Crystals of space group I-4m2 that contain sulfur and their calculated volume per atom and density

The following table contains volume per atom and density for 12 crystals of space group I-4m2 that contain sulfur. The values were calculated with CP2K 2026.2 at the PBE level. Unlike the other values, the mean atomic mass follows from the chemical formula.

```
crystal     mean atomic mass (u)  volume per atom (Å³)  density (g/cm³)
SnSb2Te2S2                    97                  29.4             5.49
Hg5Se3S2                     130                  29.3             7.39
Cd5Se3S2                      86                  28.3             5.06
MgHg2S3                       87                  26.0             5.56
Mg3SeS2                       36                  24.9             2.40
GeAs2Te2S2                    77                  24.1             5.33
YGeSbS4                       59                  24.0             4.07
GeSb2S4                       63                  23.8             4.42
GaGeBiS4                      69                  22.6             5.03
Zn5Se3S2                      63                  22.3             4.67
Zn3SeS2                       57                  21.4             4.39
TiSeSN2                       37                  14.8             4.20
```

The volume per atom is mostly larger where the mean atomic mass is higher. This tendency is not followed by Zn5Se3S2 and Mg3SeS2. Although Zn5Se3S2 has the higher mean atomic mass (63 u against 36 u), its volume per atom is smaller (22.3 Å³ against 24.9 Å³). The series Zn5Se3S2 22.3 Å³, Cd5Se3S2 28.3 Å³, Hg5Se3S2 29.3 Å³ differs only in one element, taken successively further down its group. The volume per atom increases at every step. The volume per atom ranges from 14.8 Å³ for TiSeSN2 to 29.4 Å³ for SnSb2Te2S2.